# Point defects in crystals that contain germanium: outward shift of the neighbours and maximum shift of a host atom

GPAW calculations with PBEsol give the outward shift of the neighbours and maximum shift of a host atom listed here for 10 point defects in crystals that contain germanium.

```
crystal   crystal structure                                                                                      defect  mean outward shift of neighbours (Å)  max. shift of a host atom (Å)
Si3Ge7                 Imm2                                                  Ge vacancy (site 2 of 4), cell of 29 atoms                                -0.562                           1.96
Ge3C                    R3m                                            C-on-Ge antisite (next to 3 C), cell of 28 atoms                                -0.505                           0.52
SiGe7                    R3                                                                Si vacancy, cell of 31 atoms                                -0.384                           1.13
Si11Ge                   Cm                                                 Si vacancy (site 1 of 11), cell of 35 atoms                                -0.194                           0.20
GeSb2Te4                  –                                          Te vacancy (next to 6 Sb), sheet, cell of 27 atoms                                -0.168                           0.39
Si2Ge3Sn                 Cm                                           Ge-on-Sn antisite (site 2 of 2), cell of 24 atoms                                -0.110                           0.15
SiGe3                  C2/m  Si-on-Ge antisite (site 2 of 2), +0.8% biaxial strain in the (100) plane, cell of 32 atoms                                -0.039                           0.04
CoNiGe4                R-3m                                                                Co vacancy, cell of 23 atoms                                -0.032                           0.10
Si4Ge5Sn               Imm2                                           Sn-on-Ge antisite (site 2 of 5), cell of 30 atoms                                 0.124                           0.13
Si3Ge3N8                 C2                                                  Si vacancy (site 1 of 2), cell of 27 atoms                                 0.138                           0.21
```

Of all crystals here, the Ge vacancy in Si3Ge7 has the largest maximum shift of a host atom and the Si-on-Ge antisite in SiGe3 the smallest. Crystals with a larger maximum shift of a host atom mostly have a smaller outward shift of the neighbours. Compare the Si vacancy in Si3Ge3N8 and the Si-on-Ge antisite in SiGe3: the maximum shift of a host atom is larger for the Si vacancy in Si3Ge3N8 (0.21 Å, against 0.04 Å), but the outward shift of the neighbours is larger (0.138 Å, against -0.039 Å).